**Computed mean nearest-neighbour distance and surface energy of selected films with (100) faces**

For each of 10 films with (100) faces, the table records the mean nearest-neighbour distance and surface energy as calculated with PBEsol in GPAW 26.7.0.

\begin{tabular}{lrrrr}
\hline
crystal & crystal structure & film & mean nearest-neighbour distance (Å) & surface energy (J/m²) \\
\hline
Bi2SO2(100) & I4/mmm & 5.7 Å & 2.3604 & 0.895 \\
CsLaCdN2(100) & Cmc2\_1 & 7.4 Å & 2.3807 & 0.714 \\
GaInTe5(100) & I-4 & 7.9 Å & 2.6694 & 0.237 \\
ScTaO4(100) & I-4m2 & 3.9 Å & 1.9318 & 0.736 \\
HfSi(100) & Pnma & 3.4 Å & 2.5310 & 2.640 \\
SrSi2(100) & I4\_1/amd & 6.6 Å & 2.5915 & 0.931 \\
YAgTe2(100) & P-42\_1m & 13.8 Å & 2.8161 & 0.515 \\
AlIn2P3(100) & I-4m2 & 6.1 Å & 2.4491 & 0.841 \\
ZnCl2(100) & Pna2\_1 & 12.8 Å & 2.2105 & 0.301 \\
ScInN2(100) & C2/m & 4.8 Å & 2.1120 & 2.261 \\
\hline
\end{tabular}

At one end of the range stands HfSi(100), with a surface energy of 2.640 J/m². At the other stands GaInTe5(100), with 0.237 J/m². No consistent connection between the surface energy and the mean nearest-neighbour distance can be seen among these crystals.